The table holds calculated defect formation energy and outward shift of the neighbours for 17 sulfur vacancies. All runs used PBE+D3(BJ) in GPAW 26.7.0.

```json
[
  {"crystal": "ZrTi2S6", "crystal structure": "P-3m1", "defect": "S vacancy (site 1 of 3), cell of 35 atoms", "defect formation energy (eV)": 3.4, "mean outward shift of neighbours (Å)": 0.03},
  {"crystal": "ReMo3S8", "crystal structure": "Pmm2", "defect": "S vacancy (site 3 of 4), cell of 23 atoms", "defect formation energy (eV)": 3.2, "mean outward shift of neighbours (Å)": -0.02},
  {"crystal": "HfSeS", "crystal structure": "P-6m2", "defect": "S vacancy, cell of 23 atoms", "defect formation energy (eV)": 2.1, "mean outward shift of neighbours (Å)": 0.30},
  {"crystal": "TaFeS4", "crystal structure": "P-6m2", "defect": "S vacancy (next to 3 Ta), cell of 23 atoms", "defect formation energy (eV)": 3.2, "mean outward shift of neighbours (Å)": 0.14},
  {"crystal": "VMoSe2S2", "crystal structure": "P3m1", "defect": "S vacancy (next to 3 Mo), cell of 23 atoms", "defect formation energy (eV)": 3.5, "mean outward shift of neighbours (Å)": -0.02},
  {"crystal": "Mo4Te3SeS4", "crystal structure": "P3m1", "defect": "S vacancy (site 2 of 4), cell of 35 atoms", "defect formation energy (eV)": 3.7, "mean outward shift of neighbours (Å)": 0.03},
  {"crystal": "ZrHf3Se3S5", "crystal structure": "Pm", "defect": "S vacancy (site 4 of 5), cell of 23 atoms", "defect formation energy (eV)": 4.3, "mean outward shift of neighbours (Å)": 0.07},
  {"crystal": "TaWS4", "crystal structure": "P-6m2", "defect": "S vacancy (next to 3 W), cell of 23 atoms", "defect formation energy (eV)": 3.8, "mean outward shift of neighbours (Å)": -0.04},
  {"crystal": "ZrTiS4", "crystal structure": "P-3m1", "defect": "S vacancy (next to 3 Zr), cell of 23 atoms", "defect formation energy (eV)": 3.6, "mean outward shift of neighbours (Å)": 0.03},
  {"crystal": "NbW2MoS8", "crystal structure": "P3m1", "defect": "S vacancy (site 8 of 8), cell of 35 atoms", "defect formation energy (eV)": 3.4, "mean outward shift of neighbours (Å)": 0.00},
  {"crystal": "TaMoS4", "crystal structure": "P-3m1", "defect": "S vacancy (site 2 of 4), cell of 35 atoms", "defect formation energy (eV)": 3.2, "mean outward shift of neighbours (Å)": 0.17},
  {"crystal": "VMoS4", "crystal structure": "P-6m2", "defect": "S vacancy (next to 3 Mo), cell of 23 atoms", "defect formation energy (eV)": 3.3, "mean outward shift of neighbours (Å)": -0.02},
  {"crystal": "WMoSeS3", "crystal structure": "P3m1", "defect": "S vacancy (site 1 of 3), cell of 23 atoms", "defect formation energy (eV)": 3.6, "mean outward shift of neighbours (Å)": -0.05},
  {"crystal": "ZrTiSe2S2", "crystal structure": "P3m1", "defect": "S vacancy (next to 3 Ti), −3% biaxial strain in the (0001) plane, cell of 23 atoms", "defect formation energy (eV)": 3.3, "mean outward shift of neighbours (Å)": 0.19},
  {"crystal": "Zr2WMoS8", "crystal structure": "P3m1", "defect": "S vacancy (site 4 of 8), cell of 35 atoms", "defect formation energy (eV)": 4.0, "mean outward shift of neighbours (Å)": 0.03},
  {"crystal": "Hf2SeS3", "crystal structure": "P3m1", "defect": "S vacancy (site 2 of 3), cell of 23 atoms", "defect formation energy (eV)": 4.3, "mean outward shift of neighbours (Å)": 0.05},
  {"crystal": "ZrHfS4", "crystal structure": "P-3m1", "defect": "S vacancy (site 3 of 4), cell of 35 atoms", "defect formation energy (eV)": 3.6, "mean outward shift of neighbours (Å)": 0.31}
]
```

For outward shift of the neighbours, the range runs from −0.05 Å for the S vacancy in WMoSeS3 up to 0.31 Å for the S vacancy in ZrHfS4. In this table, the defect formation energy and the outward shift of the neighbours show no clear relation. Mean outward shift of the neighbours: 0.18 Å for the 4 crystals that contain hafnium, 0.04 Å for all others. All defects are neutral. Their energies refer to atoms exchanged with the pure elements.